Below are density and volume per atom of 14 crystals that contain silver. None of the values is measured. They were computed in UPET 0.3.1 with PET-OMAD-S. The formula determines the mean atomic mass. No calculation was involved.

| crystal | density (g/cm³) | mean atomic mass (u) | volume per atom (Å³) |
|---|---|---|---|
| TlAgI2 (I4/mcm) | 7.38 | 142 | 31.8 |
| TaAgW3 (Cm) | 17.27 | 168 | 16.2 |
| GaAgSiSe4 (I-4) | 5.03 | 75 | 24.6 |
| Li2Al3AgTe6 (P31m) | 5.13 | 81 | 26.1 |
| Zn3Ag3AsP2 (P-6) | 7.27 | 73 | 16.7 |
| SrAg3 (Cu3Au type) | 7.66 | 103 | 22.3 |
| NiAg2Sn (P4/nmm) | 10.11 | 98 | 16.1 |
| In2NiAg (P3m1) | 8.87 | 99 | 18.5 |
| LiAgPtSn (F-43m) | 10.89 | 107 | 16.3 |
| CaLaAg4Ge4 (C2/m) | 7.48 | 90 | 20.0 |
| MgAg3 (Cu3Au type) | 8.53 | 87 | 16.9 |
| AgAs (NiAs type) | 7.87 | 91 | 19.3 |
| ZrAgGe2 (P4/nmm) | 8.16 | 86 | 17.5 |
| Cs2AgAsBr6 (Fm-3m) | 4.86 | 93 | 31.7 |

For volume per atom, TlAgI2 leads with 31.8 Å³. NiAg2Sn comes last with 16.1 Å³. Sorting by volume per atom roughly reverses the order by density. The crystals with a larger volume per atom mostly show a lower density. Compare AgAs with Zn3Ag3AsP2. The volume per atom of AgAs is larger, at 19.3 Å³ against 16.7 Å³. The density of AgAs is higher, at 7.87 g/cm³ against 7.27 g/cm³. This breaks the trend. AgAs exceeds Zn3Ag3AsP2 in density. It does so with the larger volume per atom. The explanation is mean atomic mass: 91 u for AgAs, 73 u for Zn3Ag3AsP2. Density is that mass divided by volume per atom. By volume per atom, TaAgW3 and LiAgPtSn are almost equal, at 16.2 Å³ and 16.3 Å³. By density, they are not, at 17.27 g/cm³ and 10.89 g/cm³.